## Crystals of the Cu3Au type: calculated linear thermal expansion coefficient at 300 K and minimum optical phonon frequency

Below we give the linear thermal expansion coefficient at 300 K and minimum optical phonon frequency for 11 crystals of the Cu3Au type, as calculated with PBEsol in Quantum ESPRESSO 7.5.

| crystal | linear thermal expansion at 300 K (×10⁻⁶/K) | min. optical phonon at Γ (cm⁻¹) |
|---|---|---|
| CdAu3 | 17 | 75.5 |
| InAg3 | 20 | 97.4 |
| ScAl3 | 13 | 240.6 |
| TiRh3 | 8 | 171.8 |
| LiPt3 | 9 | 121.4 |
| ScPt3 | 9 | 126.4 |
| LiGa3 | 28 | 96.4 |
| InAu3 | 22 | 55.5 |
| HfZn3 | 13 | 112.2 |
| LaPb3 | 17 | 58.3 |
| LaIn3 | 17 | 75.1 |

The linear thermal expansion coefficient at 300 K ranges from 8 ×10⁻⁶/K for TiRh3 to 28 ×10⁻⁶/K for LiGa3. The minimum optical phonon frequency and the linear thermal expansion coefficient at 300 K run in opposite directions: where the minimum optical phonon frequency is higher, the linear thermal expansion coefficient at 300 K is usually smaller. LiGa3 and LaPb3 illustrate a departure: the minimum optical phonon frequency is 96.4 cm⁻¹ for LiGa3 and 58.3 cm⁻¹ for LaPb3, but the linear thermal expansion coefficient at 300 K of LiGa3 (28 ×10⁻⁶/K) is larger than that of LaPb3 (17 ×10⁻⁶/K). Averaged over the 3 crystals that contain indium, the linear thermal expansion coefficient at 300 K is 20 ×10⁻⁶/K. The other crystals give a mean of 14 ×10⁻⁶/K.